Point defects in crystals that contain carbon compared by gap between filled and empty levels and maximum atomic spin moment

Each of the 12 point defects in crystals that contain carbon in the table has its gap between filled and empty levels and maximum atomic spin moment listed, as calculated with HSE06 in VASP. Before these calculations, the structures were relaxed with PBEsol.

```
crystal  crystal structure                                                                defect  gap between filled and empty levels (eV)  max. spin moment of an atom (μB)
SiSnC2                P3m1                             C vacancy (site 4 of 6), cell of 35 atoms                                      0.24                               0.0
MgAl2C2              P-3m1                                                               8.33% P                                      0.00                               0.0
HfSiC2                P3m1                                            Sb-doped, cell of 32 atoms                                      0.00                               0.1
Si5SnC6               P3m1                            Si vacancy (site 3 of 5), cell of 47 atoms                                      0.05                               0.2
TiSiC2                P3m1                                             P-doped, cell of 48 atoms                                      0.04                               0.2
LiCSN               P6_3mc                                            Pb-doped, cell of 32 atoms                                      0.06                               0.3
ZrSiC2                 R3m                                          Si vacancy, cell of 27 atoms                                      0.00                               0.3
LiHC2O2                P-1                                             N-doped, cell of 36 atoms                                      2.03                               0.3
AgCSN                 C2/c                                            Bi-doped, cell of 32 atoms                                      0.93                               0.3
SiC3                   R3m  N-doped, −0.75% biaxial strain in the (0001) plane, cell of 28 atoms                                      1.18                               0.4
GeC                   P3m1                            Ge vacancy (site 4 of 5), cell of 29 atoms                                      0.72                               0.5
Mg2C          antifluorite                                            Co-doped, cell of 48 atoms                                      1.23                               2.4
```

There is a tendency for the gap between filled and empty levels to be larger in crystals whose maximum atomic spin moment is larger. The tendency does not hold for the Si vacancy in ZrSiC2 and the C vacancy in SiSnC2. The maximum atomic spin moment of the Si vacancy in ZrSiC2 is larger, at 0.3 μB against 0.0 μB, but its gap between filled and empty levels is smaller: 0.00 eV against 0.24 eV.